## Sheets that contain sulfur: calculated ionisation energy, band gap and electron affinity

This table lists 8 sheets that contain sulfur together with their ionisation energy, band gap and electron affinity, each computed with SCAN as implemented in VASP. The crystal structures had previously been relaxed with r2SCAN+D3(BJ).

| crystal | form | ionisation energy (eV) | band gap (eV) | electron affinity (eV) |
|---|---|---|---|---|
| Zr2PtSnS8 | single layer | 6.710 | 1.288 | 5.422 |
| Bi2S3 | turned 180°, S over Bi | 6.362 | 1.067 | 5.295 |
| HfPt2S6 | 2 layers | 6.348 | 1.629 | 4.719 |
| In2SeS | 2 layers | 6.069 | 1.555 | 4.515 |
| Bi2Sb2Te5S | single layer | 5.166 | 0.730 | 4.436 |
| W2MoS6 | single layer | 6.017 | 1.802 | 4.216 |
| WS2 | single layer | 5.925 | 1.926 | 3.999 |
| Sb2S2O | single layer | 5.556 | 2.175 | 3.381 |

The ionisation energy is highest for Zr2PtSnS8, at 6.710 eV, and lowest for Bi2Sb2Te5S, at 5.166 eV. On the whole, the data show a positive tendency, with a higher ionisation energy mostly found alongside a larger electron affinity. Bi2Sb2Te5S and WS2 run counter to this tendency. The electron affinity of Bi2Sb2Te5S (4.436 eV) exceeds that of WS2 (3.999 eV), whereas the ionisation energy of Bi2Sb2Te5S (5.166 eV) is lower than that of WS2 (5.925 eV).